### The volume per atom, maximum zone-centre phonon frequency without LO shift, formation energy and minimum optical phonon frequency of crystals that contain antimony

The table below lists the volume per atom, maximum zone-centre phonon frequency without LO shift, formation energy and minimum optical phonon frequency of 8 crystals that contain antimony, all calculated with vdW-DF-cx in SIESTA.

| crystal | structure | volume per atom (Å³) | max. phonon at Γ, no LO shift (cm⁻¹) | formation energy (eV/atom) | min. optical phonon at Γ (cm⁻¹) |
|---|---|---|---|---|---|
| BiSbO4 | Cmmm | 14.94 | 649.7 | -1.22 | -47 |
| AlHgSbSe | R3m | 29.53 | 338.4 | -0.28 | 30 |
| GeSb2Te3Se | R3m | 30.05 | 181.0 | -0.15 | 40 |
| GaTlSb2 | P-4m2 | 33.61 | 190.9 | 0.06 | 22 |
| TaSbO5 | Pmma | 14.20 | 944.3 | -1.98 | -121 |
| Li2TaSbO6 | R3 | 10.71 | 814.4 | -2.25 | 183 |
| In2SbAs | P-4m2 | 32.12 | 200.2 | -0.10 | 40 |
| Al3SbAs2 | I-4m2 | 25.54 | 366.3 | -0.35 | 69 |

In this table, the ranking by formation energy is identical to the ranking by volume per atom. In the table of phonon frequencies, a negative value stands for an imaginary frequency. An imaginary frequency means that the structure is not stable in this form. Calculations of this kind do not show whether all of these crystals can be made, and some of them exist only on paper.